**Table: minimum direct gap, formation energy and volume per atom of crystals that contain tin**

Using VASP 6.6.1 at the HSE06 level, we calculated the minimum direct gap, formation energy and volume per atom of 13 crystals that contain tin. The values are listed below. Note the mean atomic mass column: it comes straight from the formula rather than from the calculations.

\begin{tabular}{lrrrrr}
\hline
crystal & structure & mean atomic mass (u) & minimum direct gap (eV) & formation energy (eV/atom) & volume per atom (Å³) \\
\hline
SnPb5Te6 & C2/m & 160 & 0.9 & -0.4366 & 34.160 \\
SnPb5S6 & C2/m & 112 & 0.6 & -0.5129 & 26.232 \\
Li2SnTe3 & Imm2 & 86 & 1.3 & -0.6788 & 32.436 \\
SiSnPb2P4 & I-4 & 86 & 0.8 & 0.0736 & 24.799 \\
CdCu2SnSe4 & I-4 & 84 & 0.7 & -0.4983 & 24.889 \\
Sn2Bi2O7 & Fd-3m & 70 & 4.2 & -1.4731 & 13.555 \\
HfCd2Cu4SnS8 & Amm2 & 65 & 1.7 & -0.7072 & 21.485 \\
MgSnAsP & I2\_12\_12\_1 & 62 & 1.7 & -0.3891 & 26.160 \\
CaSn2PbO6 & P4/mmm & 58 & 3.5 & -1.7768 & 13.235 \\
Na2MgSnSe3S & Cm & 57 & 2.2 & -1.0007 & 28.898 \\
Zn4SiSn3P8 & C2 & 56 & 2.1 & -0.2693 & 21.786 \\
Ba2TiSnO6 & Fm-3m & 54 & 4.6 & -2.7951 & 13.279 \\
Cd4SiSnO8 & P2/m & 52 & 2.3 & -1.5248 & 11.870 \\
\hline
\end{tabular}

At the top of the range for minimum direct gap is Ba2TiSnO6, with 4.6 eV. At the bottom is SnPb5S6, with 0.6 eV. On the whole, the minimum direct gap is smaller where the mean atomic mass is higher. Sn2Bi2O7 and Zn4SiSn3P8 go against this tendency. The mean atomic mass is higher for Sn2Bi2O7 (70 u) than for Zn4SiSn3P8 (56 u), whereas the minimum direct gap of Sn2Bi2O7, 4.2 eV, is larger than that of Zn4SiSn3P8, 2.1 eV. SnPb5Te6 and CdCu2SnSe4 also go against the trend. The mean atomic mass of SnPb5Te6 is higher than that of CdCu2SnSe4 (160 u and 84 u respectively), but the minimum direct gap of SnPb5Te6, at 0.9 eV, is larger than the 0.7 eV found for CdCu2SnSe4. Averaged over the 4 crystals that contain oxygen, the minimum direct gap is 3.6 eV. The remaining crystals average 1.3 eV.